Minimum direct gap, mean nearest-neighbour distance, elastic constant C13 and Poisson's ratio across crystals that contain germanium

The table below lists minimum direct gap, mean nearest-neighbour distance, elastic constant C13 and Poisson's ratio for 10 crystals that contain germanium. These are calculated values, obtained with PBEsol using the unnamed plane-wave code.

```json
[
  {"crystal": "MgCdGe2P4", "structure": "I-4", "minimum direct gap (eV)": 1.319, "mean nearest-neighbour distance (Å)": 2.3828, "C13 (GPa)": 57.45, "Poisson's ratio": 0.2964},
  {"crystal": "MgZnGe2O6", "structure": "R3", "minimum direct gap (eV)": 3.087, "mean nearest-neighbour distance (Å)": 1.9027, "C13 (GPa)": 88.24, "Poisson's ratio": 0.3026},
  {"crystal": "Si3Ge3N8", "structure": "R-3m", "minimum direct gap (eV)": 1.647, "mean nearest-neighbour distance (Å)": 1.8367, "C13 (GPa)": 91.81, "Poisson's ratio": 0.1945},
  {"crystal": "ZrGe2O6", "structure": "P-31m", "minimum direct gap (eV)": 3.707, "mean nearest-neighbour distance (Å)": 1.9212, "C13 (GPa)": 151.97, "Poisson's ratio": 0.2766},
  {"crystal": "SiGe4", "structure": "R-3m", "minimum direct gap (eV)": 0.280, "mean nearest-neighbour distance (Å)": 2.4200, "C13 (GPa)": 30.29, "Poisson's ratio": 0.2105},
  {"crystal": "Si2GeSn", "structure": "P31m", "minimum direct gap (eV)": 0.305, "mean nearest-neighbour distance (Å)": 2.4287, "C13 (GPa)": 28.98, "Poisson's ratio": 0.2365},
  {"crystal": "Zr3Ge3N8", "structure": "R-3m", "minimum direct gap (eV)": 1.480, "mean nearest-neighbour distance (Å)": 2.0409, "C13 (GPa)": 135.30, "Poisson's ratio": 0.3357},
  {"crystal": "Si13Ge", "structure": "R3", "minimum direct gap (eV)": 1.319, "mean nearest-neighbour distance (Å)": 2.3540, "C13 (GPa)": 43.48, "Poisson's ratio": 0.2292},
  {"crystal": "ZnBeGe2N4", "structure": "I-4", "minimum direct gap (eV)": 2.379, "mean nearest-neighbour distance (Å)": 1.8372, "C13 (GPa)": 144.55, "Poisson's ratio": 0.2442},
  {"crystal": "Si14GeSn", "structure": "P-42m", "minimum direct gap (eV)": 0.202, "mean nearest-neighbour distance (Å)": 2.3739, "C13 (GPa)": 58.74, "Poisson's ratio": 0.2340}
]
```

The elastic constant C13 and the mean nearest-neighbour distance broadly run in opposite directions here. A higher elastic constant C13 usually means a smaller mean nearest-neighbour distance, though not in every case. An example that does not fit is ZrGe2O6 against Si3Ge3N8: 151.97 GPa against 91.81 GPa in elastic constant C13, but 1.9212 Å against 1.8367 Å in mean nearest-neighbour distance, so the mean nearest-neighbour distance of ZrGe2O6 is larger. ZrGe2O6 has the highest elastic constant C13, at 151.97 GPa, while Si2GeSn has the lowest, at 28.98 GPa.